## Effective hole mass and band gap of crystals of three elements

The calculations cover 7 crystals of three elements. They were run with mBJ in VASP. The table collects the resulting effective hole mass and band gap. Structure relaxation was done separately, with PBEsol.

| crystal | hole mass (mₑ) | band gap (eV) |
|---|---|---|
| HfSiO4 (I-4m2) | 3.28 | 5.402 |
| LuAlO3 (P-3m1) | 1.66 | 4.926 |
| PbSe2O5 (P2_1/c) | 1.60 | 3.894 |
| Ag3SbO3 (R3c) | 1.54 | 2.629 |
| Ag3BiO3 (R3c) | 1.32 | 2.130 |
| B8P7N (P3m1) | 0.40 | 1.478 |
| Pb5TeS4 (I-4m2) | 0.69 | 1.225 |

The band gap and the effective hole mass tend to go together. A larger band gap mostly comes with a larger effective hole mass. B8P7N and Pb5TeS4 do not fit the tendency. B8P7N has a larger band gap (1.478 eV, against 1.225 eV for Pb5TeS4). Its effective hole mass is smaller all the same (0.40 mₑ, against 0.69 mₑ).